# Computed electronic permittivity, minimum optical phonon frequency and band gap: crystals that contain silicon

In this example we computed the electronic permittivity, minimum optical phonon frequency and band gap of 15 crystals that contain silicon. Every calculation used r2SCAN+D4 and was run in the unnamed plane-wave code.

| crystal | electronic relative permittivity | min. optical phonon at Γ (cm⁻¹) | band gap (eV) |
|---|---|---|---|
| Ga2SiS (I-42d) | 10.18 | 84.92 | 1.70 |
| SiC (wurtzite) | 6.57 | 270.55 | 2.64 |
| SiSe2 (C222_1) | 6.02 | -31.06 | 2.26 |
| AlAgSiS4 (I-4) | 5.01 | 65.53 | 3.35 |
| SiS2 (C222_1) | 4.91 | -45.47 | 3.03 |
| Si3N4 (P31c) | 4.01 | 202.44 | 5.35 |
| Si3N4 (P6_3/m) | 4.00 | 184.25 | 5.01 |
| SiS2 (Ibam) | 3.87 | 77.11 | 3.17 |
| SiO2 (Pa-3) | 3.72 | 346.97 | 5.48 |
| SrSiO3 (cubic perovskite) | 3.67 | 257.68 | 3.87 |
| Ca2SiO4 (I4/mmm) | 3.50 | 204.50 | 4.92 |
| SiO2 (P4_2/mnm) | 3.25 | 230.27 | 6.64 |
| MgSiO3 (Cmcm) | 3.18 | 212.38 | 6.12 |
| SiC2N4 (Pn-3m) | 2.47 | -78.15 | 4.83 |
| SiO2 (C222_1) | 2.19 | 54.68 | 6.39 |

When we sorted the crystals by electronic permittivity, the band gap mostly went the other way: where the electronic permittivity was higher, the band gap was usually smaller. The trend did not hold for every pair. Si3N4 (P31c) had the higher electronic permittivity (4.01 against 3.67), yet its band gap (5.35 eV) was larger than that of SrSiO3 (3.87 eV). The 6 crystals that contain oxygen had a mean band gap of 5.57 eV. For the other crystals the mean was 3.48 eV.

When we read the phonon table, we treated every negative frequency as an imaginary one. An imaginary frequency indicated that the structure was not stable in this form.